## Table of substitution energy, maximum atomic spin moment and gap between filled and empty levels for phosphorus-doped crystals that contain oxygen

For this table I ran VASP 6.6.1 with PBE on 13 phosphorus-doped crystals that contain oxygen and took their substitution energy, maximum atomic spin moment and gap between filled and empty levels from the output.

```
crystal,crystal structure,defect,substitution energy (eV),max. spin moment of an atom (μB),gap between filled and empty levels (eV)
SiGeO4,C222_1,"P-doped, cell of 24 atoms",5.06,0.382,1.355
SiO2,C2,"P-doped, cell of 24 atoms",5.48,0.370,1.490
ScInSiGeO7,P1,"P-doped, cell of 33 atoms",5.18,0.340,0.889
Al2O3,R-3,"P-doped, cell of 40 atoms",8.67,0.327,0.858
Ba2ScTaO6,Amm2,"P-doped, cell of 30 atoms",6.35,0.321,0.000
Sr2HfTiO6,I4/m,"P-doped, cell of 40 atoms",7.32,0.314,0.644
Ba2ZrHfO6,P4/mmm,"P-doped, cell of 30 atoms",7.47,0.306,0.192
LaTaO4,Cmc2_1,"P-doped, cell of 24 atoms",6.93,0.302,0.579
MgO,I4/mmm,"P-doped, +0.8% biaxial strain in the (001) plane, cell of 54 atoms",9.39,0.297,0.000
ScTa2AlO8,Imm2,"P-doped, cell of 36 atoms",8.38,0.293,0.588
La2O3,P-3m1,"P-doped, cell of 30 atoms",7.29,0.292,0.000
LiO,P6_3/mmc,"P-doped, cell of 32 atoms",3.34,0.288,0.000
MgZn5O6,P3m1,"P-doped, cell of 36 atoms",4.50,0.254,0.000
```

For the 3 crystals that contain silicon I get a mean gap between filled and empty levels of 1.245 eV, against 0.286 eV for all the others. There is a loose tendency for crystals with a larger gap between filled and empty levels to have a larger maximum atomic spin moment too. Compare P-doped ScTa2AlO8 with P-doped Ba2ScTaO6. The gap between filled and empty levels of P-doped ScTa2AlO8 is 0.588 eV, that of P-doped Ba2ScTaO6 0.000 eV, but the maximum atomic spin moment of P-doped ScTa2AlO8, 0.293 μB, is smaller than that of P-doped Ba2ScTaO6, 0.321 μB.

For the defect energies, atoms are exchanged with the pure elements, and the defects carry no charge.